The distance to the site's neighbours, density of states near the Fermi level and change in volume per atom shown in the table for 10 point defects in crystals that contain aluminium are not measured but computed, using LDA as implemented in GPAW 26.7.0.

```
crystal,crystal structure,defect,mean distance to neighbours (Å),DOS within 0.4 eV of the Fermi level (states/eV per atom),change in volume (%)
Hf2Al3Au,R-3m,12.5% Zr,3.094,0.63,0.3
AlNi,CsCl type,25% Zn,2.449,0.47,-0.6
TiAlWC,P-3m1,25% Zn,2.874,0.42,-0.3
Ti3Nb3Al2C4,P3m1,25% Hg,3.037,0.36,1.5
ScAl3,Cu3Au type,25% Ti,2.806,0.32,-2.4
BaAl4,I4/mmm,"Ge-doped, +1.5% biaxial strain in the (001) plane, cell of 25 atoms",2.650,0.32,-0.9
Al2Cu,I4/mcm,25% Mg,2.665,0.31,7.3
LiAl2Pd,Heusler,"Ag-doped, cell of 32 atoms",2.642,0.21,1.1
Al3InC3,P-6m2,16.7% N,2.023,0.21,-2.7
LiAlPI,R3m,14.3% Zn,2.319,0.20,1.1
```

Hf2Al3Au with 12.5% Zr stands out with a distance to the site's neighbours of 3.094 Å, the largest in the table, while the distance to the site's neighbours of Al3InC3 with 16.7% N, at 2.023 Å, is the smallest. Crystals with a larger distance to the site's neighbours tend to have a higher density of states near the Fermi level as well, although this is a tendency rather than a strict rule. Compare ScAl3 with 25% Ti with AlNi with 25% Zn: ScAl3 with 25% Ti has the larger distance to the site's neighbours, 2.806 Å against 2.449 Å, while its density of states near the Fermi level of 0.32 states/eV per atom is lower than the 0.47 states/eV per atom of AlNi with 25% Zn.